## Results for crystals of the CsCl type that contain cadmium: Young's modulus, volume per atom, bulk modulus and Poisson's ratio

This table collects 6 crystals of the CsCl type that contain cadmium. Their Young's modulus, volume per atom, bulk modulus and Poisson's ratio were calculated with UPET at the PET-OMat-S level.

| crystal | Young's modulus (GPa) | volume per atom (Å³) | bulk modulus (GPa) | Poisson's ratio |
|---|---|---|---|---|
| LaCd | 28 | 30.5 | 41.8 | 0.390 |
| CdAu | 32 | 19.5 | 87.0 | 0.439 |
| CaCd | 40 | 28.6 | 29.4 | 0.274 |
| CdAg | 46 | 19.5 | 71.3 | 0.394 |
| MnCd | 65 | 18.1 | 71.4 | 0.348 |
| ScCd | 84 | 22.3 | 65.5 | 0.287 |

- The Poisson's ratio spans from 0.274 for CaCd up to 0.439 for CdAu.
- As a rule of thumb for this set, the higher the bulk modulus, the higher the Poisson's ratio, with some exceptions.
- One exception is MnCd. Its bulk modulus is higher than that of LaCd (71.4 GPa against 41.8 GPa), yet its Poisson's ratio is lower (0.348 against 0.390).